# Computed volume per atom, formation energy and density, crystals that contain indium

The table below lists the volume per atom, formation energy and density of 9 crystals that contain indium, which we calculate with MACE-MPA-0 in MACE. The column for mean atomic mass comes from the formula alone.

| crystal | volume per atom (Å³) | mean atomic mass (u) | formation energy (eV/atom) | density (g/cm³) |
|---|---|---|---|---|
| ScAl2InO6 (I-42m) | 9.9 | 30.97 | -2.727 | 5.17 |
| Sc3Ga2InN6 (C2/m) | 11.3 | 39.43 | -0.882 | 5.80 |
| Al2InP3 (Imm2) | 22.5 | 43.62 | -0.489 | 3.21 |
| GaInN2 (R3m) | 13.8 | 53.14 | -0.169 | 6.37 |
| AlIn3N4 (Pm-3m) | 12.0 | 53.43 | 0.041 | 7.40 |
| AlInSe3 (C2/m) | 25.2 | 75.74 | -0.611 | 4.98 |
| Al5InSb6 (P31m) | 30.9 | 81.69 | -0.157 | 4.40 |
| AlInAg2Se4 (Ama2) | 27.2 | 84.18 | -0.499 | 5.14 |
| La6InCdC2 (P4/mmm) | 27.8 | 108.47 | -0.282 | 6.49 |

In most cases, a larger volume per atom goes together with a higher mean atomic mass. The tendency does not hold for Al2InP3 and AlIn3N4. With 22.5 Å³ against 12.0 Å³, Al2InP3 has the larger volume per atom, yet its mean atomic mass (43.62 u) is lower than that of AlIn3N4 (53.43 u).